What follows is a table of minimum direct gaps for 9 crystals of space group P3m1 that contain arsenic, computed with ABINIT 10.8.3 at the G0W0@LDA level. Structural relaxation was done in a separate, earlier step with PBE, and the values here were computed on the resulting structures. No calculation is needed for the mean atomic mass, which is obtained from the composition given by the formula.

| crystal | mean atomic mass (u) | minimum direct gap (eV) |
|---|---|---|
| Al2SbAs | 62.66 | 0.576 |
| AlGa2As2P | 57.87 | 1.156 |
| Al3SbAs2 | 58.76 | 0.993 |
| AlInAsP | 61.92 | 0.861 |
| Ga3As2P | 65.00 | 0.892 |
| Al3AsP2 | 36.30 | 2.787 |
| GaAlAs2 | 61.64 | 1.032 |
| Al3Sb2As | 66.56 | 0.652 |
| Al2InAs3 | 65.59 | 0.922 |

Among the crystals listed, the largest minimum direct gap belongs to Al3AsP2 (2.787 eV) and the smallest minimum direct gap to Al2SbAs (0.576 eV). As a rule, though not without exceptions, the crystals whose mean atomic mass is higher are those whose minimum direct gap is smaller. One departure from this trend is Al2InAs3: its mean atomic mass of 65.59 u is higher than that of Al2SbAs (62.66 u), yet its minimum direct gap, 0.922 eV, is larger than the 0.576 eV of Al2SbAs. The mean minimum direct gap is 1.424 eV among the 4 crystals that contain phosphorus and 0.835 eV among the rest.